### Computed energy above the bulk and ionisation energy for sheets that contain sulfur

Listed below are 10 sheets that contain sulfur together with their energy above the bulk and ionisation energy. These values were obtained from rev-vdW-DF2 calculations in CP2K.

```
crystal           form  energy above the bulk (J/m²)  ionisation energy (eV)
ZrSnS4        2 layers                         0.370                    6.91
ZrHf3S8       2 layers                         0.437                    6.60
ZrHfS4        2 layers                         0.427                    6.60
HfS2          4 layers                         0.368                    6.58
ScAgP2S6  single layer                         0.319                    6.38
PtSnS4    single layer                         0.374                    6.36
HfPtS4        2 layers                         0.282                    6.25
ZrSeS         4 layers                         0.353                    6.00
WMoSe2S2  single layer                         0.376                    5.62
GeS           2 layers                         0.593                    5.17
```

The energy above the bulk and the ionisation energy of these crystals do not appear to be related in any clear way. At 0.593 J/m², the energy above the bulk of GeS is the highest in this set. That of HfPtS4, at 0.282 J/m², is the lowest.